Calculated densities of crystals that contain tellurium

Using VASP and r2SCAN, we obtained the densities of 12 crystals that contain tellurium, listed in the table that follows. Unlike the calculated values, the mean atomic mass comes from the formula rather than from the calculations.

| crystal | density (g/cm³) | mean atomic mass (u) |
|---|---|---|
| BiTe (CsCl type) | 9.39 | 168.3 |
| PbTe (wurtzite) | 6.47 | 167.4 |
| HgTe (P4/mmm) | 9.96 | 164.1 |
| OsTe (zinc blende) | 10.49 | 158.9 |
| PbTe2 (fluorite) | 7.01 | 154.1 |
| BeHg3Te4 (I-42m) | 7.35 | 140.1 |
| NdTe (rock salt) | 6.76 | 135.9 |
| SnTe (CsCl type) | 7.18 | 123.2 |
| MoTe2 (P-1) | 7.20 | 117.0 |
| KYTe3 (cubic perovskite) | 4.08 | 102.2 |
| TiTe2 (CdI2 type) | 5.92 | 101.0 |
| TiTe2 (P4_2/nmc) | 6.10 | 101.0 |

The density ranges from 4.08 g/cm³ for KYTe3 to 10.49 g/cm³ for OsTe. Crystals with a higher mean atomic mass tend to have a higher density as well, though not necessarily without exceptions. One exception is given by PbTe and BeHg3Te4: the mean atomic mass is higher for PbTe (167.4 u) than for BeHg3Te4 (140.1 u), while the density is lower for PbTe (6.47 g/cm³) than for BeHg3Te4 (7.35 g/cm³). PbTe has heavier atoms than BeHg3Te4, yet it is less dense. The reason is the volume per atom, which is 42.99 Å³ for PbTe and 31.66 Å³ for BeHg3Te4.